Calculated volume per atom, formation energy and band gap of crystals that contain oxygen

We used VASP 6.6.1 with rev-vdW-DF2 to calculate the volume per atom, formation energy and band gap of 12 crystals that contain oxygen. The table shows the values.

| crystal | volume per atom (Å³) | formation energy (eV/atom) | band gap (eV) |
|---|---|---|---|
| Ca3SO6 (P2_1/m) | 13.492 | -2.6341 | 3.49 |
| Sb2O3 (P2_1/c) | 17.310 | -1.4578 | 2.17 |
| SnPb2O4 (P1) | 18.154 | -1.3350 | 1.91 |
| MoO3 (P2_1/c) | 13.113 | -2.1107 | 1.57 |
| MgGe2O3 (P4mm) | 15.229 | -1.6080 | 1.06 |
| CuO2 (R-3m) | 9.951 | -0.2099 | 0.00 |
| CuO (wurtzite) | 11.329 | -0.5662 | 0.00 |
| Cu3GeO4 (Cm) | 11.206 | -0.7116 | 0.00 |
| BrN2O (R-3m) | 14.275 | 1.5479 | 0.00 |
| ZnCuSn6O8 (I4mm) | 17.264 | -1.2786 | 0.00 |
| Cr2GePbO6 (P4mm) | 12.494 | -1.6606 | 0.00 |
| WSiC2O8 (P3) | 18.307 | -1.3841 | 0.00 |

The formation energy tends to fall as the band gap rises. An exception is SnPb2O4. Its band gap is larger than that of Cr2GePbO6 (1.91 eV against 0.00 eV), but its formation energy is higher: -1.3350 eV/atom against -1.6606 eV/atom.